**The volume per atom, birefringence and electronic permittivity of crystals of space group I-42m as calculated**

Below are 7 crystals of space group I-42m with their volume per atom, birefringence and electronic permittivity. All values are calculated, with PBEsol in VASP 6.6.1.

```
crystal    volume per atom (Å³)  birefringence, extraordinary less ordinary index  electronic relative permittivity
Na3NbO8                   12.45                                             0.048                             2.908
BaNa2SiS4                 24.00                                             0.068                             4.410
Al2GaBN4                   9.35                                            -0.051                             5.222
ZrHf3O8                   10.87                                            -0.110                             5.250
BaSrHf2O6                 13.91                                             0.023                             4.593
NaLaTi2O6                 11.39                                             0.023                             6.609
KNa2AsO4                  15.08                                             0.009                             2.618
```

As a rule, the birefringence and the volume per atom rise together in this table, though not in every case. One deviation concerns Na3NbO8 and KNa2AsO4: with 0.048 against 0.009, Na3NbO8 has the higher birefringence, yet its volume per atom, 12.45 Å³, is smaller than the 15.08 Å³ of KNa2AsO4. For the crystals that contain sodium, 4 in all, the volume per atom averages 15.73 Å³, while the others average 11.38 Å³.